Computed volume per atom and density for a set of crystals that contain hafnium

For 11 crystals that contain hafnium, the table gives the volume per atom and density as calculated with PBE. The calculations were run in VASP 6.6.1.

| crystal | structure | volume per atom (Å³) | density (g/cm³) |
|---|---|---|---|
| HfTi2SiO8 | C2/m | 10.44 | 5.71 |
| Hf3Mo3CN5 | P3m1 | 11.05 | 11.34 |
| HfW3O8 | P1 | 10.78 | 11.01 |
| Hf2SiGeO8 | Cmm2 | 10.74 | 7.55 |
| Hf5N5O2 | C2/m | 11.69 | 11.77 |
| Y4Zr3HfO14 | R-3m | 13.30 | 5.86 |
| Hf3NbO8 | Amm2 | 11.12 | 9.41 |
| HfNbCo4Si4 | Cmmm | 13.10 | 7.85 |
| Zr3Hf3TiN7 | I4mm | 11.63 | 9.74 |
| ZrHfGe2O8 | Pm | 11.92 | 6.30 |
| HfTaC2 | P4/mmm | 11.80 | 13.49 |

At 13.30 Å³, the volume per atom of Y4Zr3HfO14 is the largest in this set, while HfTi2SiO8 has the smallest volume per atom, 10.44 Å³. Knowing the volume per atom of a crystal in this set says little about its density.

The relation used here is that density equals the mean atomic mass divided by the volume per atom. When mass is given in u and volume in Å³, a factor of 1.6605 converts this to g/cm³. Compare HfW3O8 and Hf2SiGeO8: the volume per atom is nearly equal (10.78 Å³ and 10.74 Å³), yet the density differs clearly (11.01 g/cm³ and 7.55 g/cm³).